## Band gap and effective hole mass in a set of crystals that contain scandium

For 12 crystals that contain scandium, the table gives the band gap and effective hole mass. These values come from calculations with PBE, carried out in SIESTA 5.4.2. Before these calculations, the structures had been relaxed with a different method, r2SCAN.

```
crystal,band gap (eV),hole mass (mₑ)
Sc3AlInN5 (Cmcm),0.5,0.34
ScIn2BN4 (P3m1),0.8,0.42
Sc2Al2InN5 (C2/c),1.5,0.52
Sc3InN4 (P2_1/m),0.8,0.57
ScPb2SbO6 (P4/mmm),2.2,0.61
Sc3AlIn3N7 (Cm),1.3,0.74
La2ScAl3O9 (P-3m1),2.1,0.79
Ba2ScTaO6 (Amm2),1.5,1.65
CsScHf2O6 (Amm2),3.4,1.86
Sc2AlInSi4O14 (C2),3.9,2.65
ScAlN2 (P3m1),2.8,2.85
Sc2TiPbO6 (R32),1.5,4.71
```

If we compare the effective hole mass with the band gap, we find that the two rise together for the most part. Ba2ScTaO6 does not fit this tendency: its effective hole mass is larger than that of ScPb2SbO6 (1.65 mₑ against 0.61 mₑ), yet its band gap is smaller (1.5 eV against 2.2 eV). We see the same kind of departure with Sc2TiPbO6 and CsScHf2O6. Here the effective hole mass is larger for Sc2TiPbO6 (4.71 mₑ) than for CsScHf2O6 (1.86 mₑ), and still the band gap of Sc2TiPbO6 is smaller, at 1.5 eV as opposed to 3.4 eV for CsScHf2O6. Among the crystals, 6 contain indium. Their mean effective hole mass is 0.87 mₑ, whereas that of the others is 2.08 mₑ.